The table below lists the elastic constant C33, elastic constant C44, density and formation energy of 11 crystals of space group R3m. All values were calculated with MACE-MPA-0+D3(BJ) in MACE.

| crystal | C33 (GPa) | C44 (GPa) | density (g/cm³) | formation energy (eV/atom) |
|---|---|---|---|---|
| CSO | 30 | 1.92 | 1.430 | −0.6622 |
| As4Te3S3 | 46 | 7.89 | 5.249 | −0.0840 |
| Hg4Te3Se | 62 | 10.69 | 7.721 | −0.1120 |
| GaTlTeSe | 38 | 10.73 | 6.670 | −0.2519 |
| MoTeSe | 64 | 14.02 | 7.574 | −0.4684 |
| CaMgPI | 78 | 14.49 | 3.592 | −1.2685 |
| Ga4CdSb4S | 103 | 19.03 | 5.387 | −0.2117 |
| Bi2Te2Se | 39 | 20.86 | 7.778 | −0.3027 |
| Zn2Be3Cd2S7 | 172 | 22.48 | 3.904 | −0.8261 |
| Ti2Pt2SiGe | 279 | 55.51 | 9.535 | −0.8867 |
| YSc3GaN5 | 407 | 119.86 | 5.273 | −1.6408 |

- The highest elastic constant C33 is found for YSc3GaN5 and the lowest for CSO, with values of 407 GPa and 30 GPa.
- When the crystals are compared, those with a higher elastic constant C33 usually also show a higher elastic constant C44, though there may be exceptions.
- MoTeSe and Bi2Te2Se go against this tendency. MoTeSe has the higher elastic constant C33 of the two (64 GPa against 39 GPa), but its elastic constant C44 (14.02 GPa) is lower than that of Bi2Te2Se (20.86 GPa).